Computed formation energy and density, crystals that contain zirconium

The data set covers 8 crystals that contain zirconium. Their formation energy and density are computed values, from SCAN calculations run in VASP.

```
crystal	structure	formation energy (eV/atom)	density (g/cm³)
ZrWN	P3m1	-0.668	11.55
ZrHfSe4	P-4m2	-1.186	6.84
ZrN	NiAs type	-1.961	7.26
ZrHfSO	P3m1	-2.066	9.08
Sr2ZrSnO6	I4/m	-3.110	5.88
Ba2ZrTiO6	P4/mmm	-3.587	6.16
BaSrZr2O6	Amm2	-3.664	5.75
BaZrO3	cubic perovskite	-3.695	6.16
```

Across the set, formation energy ranges from −3.695 eV/atom for BaZrO3 to −0.668 eV/atom for ZrWN. As a rule, though not without exception, a higher formation energy is accompanied by a higher density in this set. The trend does not hold for ZrHfSe4 and ZrHfSO. Although ZrHfSe4 has the higher formation energy of the two (−1.186 eV/atom versus −2.066 eV/atom), its density of 6.84 g/cm³ is lower than that of ZrHfSO (9.08 g/cm³). The 5 crystals that contain oxygen have a mean formation energy of −3.224 eV/atom. For the remaining entries the mean is −1.272 eV/atom.